Calculated maximum gap near the Fermi level and substitution energy for point defects in crystals that contain sulfur

Below are 10 point defects in crystals that contain sulfur. For each one, the table shows the maximum gap near the Fermi level and substitution energy that come out of our PBEsol calculations in VASP 6.6.1.

```
crystal	crystal structure	defect	max. gap near the Fermi level (eV)	substitution energy (eV)
HfSnS4	Imma	Ga-doped, cell of 24 atoms	0.32	0.55
MnS	R-3m	Se-doped, cell of 28 atoms	0.35	0.45
CrCuSnS4	Imma	Ga-doped, cell of 28 atoms	0.45	0.01
Ag5PS4Cl2	Amm2	Sb-doped, cell of 36 atoms	0.48	1.60
Zn2CdHgS4	P3m1	Al-doped, cell of 32 atoms	0.49	0.33
MgSc2S4	spinel	Pb-doped, cell of 28 atoms	0.64	4.77
SrCu2S2	I4/mmm	As-doped, cell of 25 atoms	0.67	1.72
AlGa2InS6	R3	Zn-doped, cell of 30 atoms	1.11	1.08
Zn6Se5S	P3m1	P-doped, cell of 48 atoms	1.30	2.16
KLaSiS4	P2_1/m	Ba-doped, cell of 28 atoms	2.23	1.93
```

If we compare any two crystals, the one with the higher substitution energy most often has the larger maximum gap near the Fermi level as well. Not every pair follows it. Ga-doped HfSnS4 has a substitution energy of 0.55 eV and Ga-doped CrCuSnS4 one of 0.01 eV, but the maximum gap near the Fermi level of Ga-doped HfSnS4 is 0.32 eV, which is smaller than the 0.45 eV of Ga-doped CrCuSnS4.